**Computed maximum zone-centre phonon frequency without LO shift, elastic constant C44 and Poisson's ratio of selected crystals that contain yttrium**

For each of 13 crystals that contain yttrium, the table lists the maximum zone-centre phonon frequency without LO shift, elastic constant C44 and Poisson's ratio. These are computed values, obtained with PET-MAD-S 1.6+D3(BJ) as implemented in UPET.

| crystal | structure | max. phonon at Γ, no LO shift (cm⁻¹) | C44 (GPa) | Poisson's ratio |
|---|---|---|---|---|
| YSc4N5 | I4/mmm | 644.33 | 157.9 | 0.1668 |
| YSc2Al2N5 | R-3m | 745.37 | 143.3 | 0.2144 |
| YGa2N3 | P-3m1 | 672.56 | 97.8 | 0.2963 |
| Y2ScInN4 | R3m | 621.11 | 95.9 | 0.2365 |
| NaYF4 | R-3m | 461.87 | 32.7 | 0.2366 |
| Y4As2S3 | P-6m2 | 387.82 | 31.0 | 0.2841 |
| RbYF4 | R-3m | 462.12 | 28.8 | 0.2933 |
| CsYF4 | R-3m | 472.09 | 26.6 | 0.3072 |
| YInN2 | R3m | 571.48 | 25.6 | 0.3638 |
| Y5AlP6 | P-6m2 | 383.41 | 24.9 | 0.3880 |
| Y5AlAs6 | P-6m2 | 256.70 | 22.1 | 0.3805 |
| Y4As2Se3 | P-6m2 | 245.53 | 18.9 | 0.3171 |
| YAgSe2 | P3m1 | 214.82 | 5.3 | 0.3940 |

As a rule, the Poisson's ratio is lower where the elastic constant C44 is higher, though the rule is not strict. Compare YGa2N3 with NaYF4. The elastic constant C44 of YGa2N3 is higher (97.8 GPa against 32.7 GPa), while its Poisson's ratio is higher (0.2963 against 0.2366), contrary to the tendency. The Poisson's ratio ranges from 0.1668 for YSc4N5 to 0.3940 for YAgSe2. Averaged over the 3 crystals that contain scandium, the Poisson's ratio is 0.2059. The remaining crystals give a mean of 0.3261.